**A look at maximum atomic spin moment, formation energy and mean nearest-neighbour distance in crystals of space group R3m**

What follows are the calculated maximum atomic spin moment, formation energy and mean nearest-neighbour distance of 10 crystals of space group R3m. The method was PBE, and the program was VASP 6.6.1.

| crystal | max. spin moment of an atom (μB) | formation energy (eV/atom) | mean nearest-neighbour distance (Å) |
|---|---|---|---|
| Mn2NiAuPb2 | 3.96 | 0.17 | 2.6202 |
| NaTi4BiO8 | 0.51 | -2.41 | 2.0122 |
| Co2NiRu | 1.71 | 0.13 | 2.4999 |
| TaNb3Co8 | 0.22 | -0.18 | 2.4991 |
| Ti2AlCo | 0.35 | -0.12 | 2.5810 |
| Fe2SbAsO6 | 4.00 | -1.14 | 1.8919 |
| AlMo4Se8 | 0.22 | -0.63 | 2.4549 |
| Li2FeCo3O8 | 3.60 | -1.32 | 1.8738 |
| AlCoNi2 | 1.32 | -0.10 | 2.4662 |
| CdCoO2 | 2.55 | -0.77 | 2.0180 |

Mn2NiAuPb2 has the largest mean nearest-neighbour distance in the table. The smallest belongs to Li2FeCo3O8. There is a clear tendency here. The mean nearest-neighbour distance is usually larger when the formation energy is higher. Compare Co2NiRu with Ti2AlCo. The formation energy is 0.13 eV/atom for Co2NiRu and -0.12 eV/atom for Ti2AlCo. The mean nearest-neighbour distance is 2.4999 Å for Co2NiRu and 2.5810 Å for Ti2AlCo. So Co2NiRu has the higher formation energy but the smaller mean nearest-neighbour distance.